Calculated densities of states near the Fermi level for crystals of space group P-6m2

Calculations with MS2 in VASP 6.6.1 supplied the densities of states near the Fermi level for the 11 crystals of space group P-6m2 listed here. All structures entered the calculations already relaxed, the relaxation having been done with r2SCAN. The column for mean atomic mass stands apart from the others, since it is obtained from the formula alone.

| crystal | DOS within 0.2 eV of the Fermi level (states/eV per atom) | mean atomic mass (u) |
|---|---|---|
| Co4NiGe | 0.841 | 61.2 |
| Ni4SiGe | 0.579 | 55.9 |
| TaVC2 | 0.561 | 64.0 |
| TaNbC2 | 0.443 | 74.5 |
| Pt4SiGe | 0.409 | 146.8 |
| Sc2TlP3 | 0.274 | 64.5 |
| Sc2GaP3 | 0.204 | 42.1 |
| Sc2InP3 | 0.172 | 49.6 |
| Sc2AlP3 | 0.154 | 35.0 |
| ZnAl2GeO6 | 0.073 | 28.8 |
| ZnGa2GeO6 | 0.067 | 37.3 |

There is a general tendency for the density of states near the Fermi level to be higher where the mean atomic mass is higher. One departure from the rule concerns Pt4SiGe and Co4NiGe. Although Pt4SiGe has the higher mean atomic mass (146.8 u, compared with 61.2 u), its density of states near the Fermi level of 0.409 states/eV per atom is lower than the 0.841 states/eV per atom of Co4NiGe. One more counterexample is found in Sc2TlP3 and Ni4SiGe. Even though Sc2TlP3 has the higher mean atomic mass of the two (64.5 u versus 55.9 u), the density of states near the Fermi level of Sc2TlP3 is lower, at 0.274 states/eV per atom compared with 0.579 states/eV per atom. Replacing one element by its heavier neighbours in the same group does not move the density of states near the Fermi level in a single direction: Sc2AlP3 0.154 states/eV per atom, Sc2GaP3 0.204 states/eV per atom, Sc2InP3 0.172 states/eV per atom, Sc2TlP3 0.274 states/eV per atom.